For this part of the report we calculated the mean nearest-neighbour distance, bulk modulus, shear modulus and density of 18 crystals of space group Pm using MACE-MPA-0+D3(BJ) in MACE, and the results are collected in the table.

```
crystal        mean nearest-neighbour distance (Å)  bulk modulus (GPa)  shear modulus (GPa)  density (g/cm³)
TiSi8SnC10                                    1.90              201.34                  123             3.84
Si2Ge3SnN8                                    1.80              171.38                   65             4.85
W3MoTe3SeS4                                   2.50               60.20                   36             8.40
Mg3Zn4CdO8                                    1.99              124.40                   36             4.77
W2Mo2TeSe7                                    2.54               54.94                   32             8.18
MgZn2CdO4                                     2.00              116.25                   31             5.27
GaIn3AsP3                                     2.48               69.90                   28             4.80
AlIn7As2P6                                    2.52               71.42                   27             4.70
GaIn5As2P4                                    2.51               68.04                   27             4.92
MgZn2CdS4                                     2.37               68.90                   23             3.82
AlGa3In4Se4S4                                 2.47               28.17                   18             4.57
Al3GaIn4Se4S4                                 2.48               30.15                   18             4.25
AlInSeS                                       2.47               32.21                   18             4.09
MgZn2CdSe4                                    2.49               53.50                   18             4.83
Bi4Sb4Te5SeS6                                 2.89               35.46                   17             6.56
Zn2CdHgSe4                                    2.51               52.60                   16             6.10
MgZn2CdTe4                                    2.69               45.23                   15             5.15
Th2Se3S3                                      2.56               29.42                   13             6.27
```

In general, the shear modulus and the bulk modulus go up together, although not in every case. This does not hold for AlGa3In4Se4S4 and MgZn2CdTe4, though: the shear modulus of AlGa3In4Se4S4 is higher (18 GPa compared with 15 GPa), yet its bulk modulus is lower than that of MgZn2CdTe4 (28.17 GPa compared with 45.23 GPa).